For 11 crystals of space group I-4, the mean nearest-neighbour distance, minimum direct gap, density and formation energy were calculated with r2SCAN. The calculations were done in the unnamed plane-wave code. The table shows the results.

| crystal | mean nearest-neighbour distance (Å) | minimum direct gap (eV) | density (g/cm³) | formation energy (eV/atom) |
|---|---|---|---|---|
| LiAgB2O4 | 1.678 | 3.96 | 4.89 | -1.9644 |
| Al5Sb4As | 2.575 | 2.05 | 4.13 | -0.3313 |
| In2CuAgS4 | 2.388 | 0.44 | 4.81 | -0.6214 |
| NaCdAgSiS4 | 2.313 | 2.26 | 3.58 | -0.8187 |
| AgSiBO4 | 1.624 | 3.51 | 4.46 | -2.2192 |
| Al4GaP5 | 2.370 | 2.40 | 2.69 | -0.7023 |
| Zr2GeSnO8 | 1.922 | 4.36 | 6.31 | -2.7673 |
| HfGe2SnO8 | 1.829 | 3.17 | 7.63 | -2.2769 |
| LiAgB2S4 | 2.082 | 2.83 | 3.54 | -0.6404 |
| LiAgB2Se4 | 2.213 | 2.46 | 5.08 | -0.3970 |
| GaCu2BSe4 | 2.211 | 1.29 | 5.63 | -0.3705 |

The minimum direct gap and the mean nearest-neighbour distance seem to move in opposite directions. There may be exceptions to this. One exception can be seen when Al4GaP5 is compared with GaCu2BSe4. Al4GaP5 has the larger minimum direct gap, 2.40 eV against 1.29 eV. But its mean nearest-neighbour distance is larger, 2.370 Å against 2.211 Å. Zr2GeSnO8 and AgSiBO4 are another exception. Zr2GeSnO8 has the larger minimum direct gap, with 4.36 eV against 3.51 eV. Still, its mean nearest-neighbour distance of 1.922 Å is larger than the 1.624 Å of AgSiBO4.

Not every crystal here has been made. Some exist only on paper. The calculations do not tell us which ones can be made.